For 9 crystals that contain cobalt, we calculated the net spin moment per atom and Fermi velocity with WC, using FLEUR MaX-R8.1, and gathered the results in the table. The structures themselves were not relaxed in these calculations. That step had been done earlier with PBE.

| crystal | structure | net moment per atom (μB) | mean Fermi velocity (×10⁵ m/s) |
|---|---|---|---|
| Co3Ir | Cmmm | 1.3 | 2.94 |
| Co2PdPt | Pmmm | 1.1 | 2.92 |
| MnCoCuPb | F-43m | 1.1 | 3.44 |
| CoPt | R-3m | 1.1 | 3.80 |
| CoAu | P4/mmm | 0.9 | 2.92 |
| CoNiCu2 | P2/m | 0.5 | 2.52 |
| AlCoNi | P3m1 | 0.4 | 2.14 |
| AlCoCu | P3m1 | 0.4 | 2.52 |
| CoNiRu2 | P-6m2 | 0.0 | 2.67 |

There is a clear tendency here for a higher Fermi velocity to come with a larger net spin moment per atom. CoPt and Co3Ir go against this trend. CoPt has the higher Fermi velocity (3.80 ×10⁵ m/s against 2.94 ×10⁵ m/s), yet its net spin moment per atom is smaller, at 1.1 μB against 1.3 μB. Averaged over the 3 crystals that contain nickel, the net spin moment per atom is 0.3 μB. Averaged over all the others, it is 1.0 μB.